Calculations with PBE in Quantum ESPRESSO 7.5 supply the net spin moment per atom and mean nearest-neighbour distance of the 6 crystals that contain tungsten gathered in the following table. The mean atomic mass in the table is not a result of the calculations but follows from the formula.

```
crystal   structure  net moment per atom (μB)  mean nearest-neighbour distance (Å)  mean atomic mass (u)
Ti3WO8         C222                      0.12                                 1.96                 37.95
Sr2CuWO6       I4/m                      0.08                                 2.08                 51.86
CrWN2          Imm2                      0.38                                 2.07                 65.96
Co6WMo        P-6m2                      0.23                                 2.50                 79.17
Co6RuW        P-6m2                      0.52                                 2.49                 79.81
TaCo6W        P-6m2                      0.19                                 2.49                 89.80
```

Where the mean nearest-neighbour distance is larger, the mean atomic mass is usually higher too. One exception is Co6WMo: its mean nearest-neighbour distance is larger than that of TaCo6W (2.50 Å against 2.49 Å), yet its mean atomic mass, 79.17 u, is lower than that of TaCo6W, 89.80 u. At the top of the range in mean nearest-neighbour distance stands Co6WMo with 2.50 Å, while Ti3WO8, with 1.96 Å, sits at the bottom.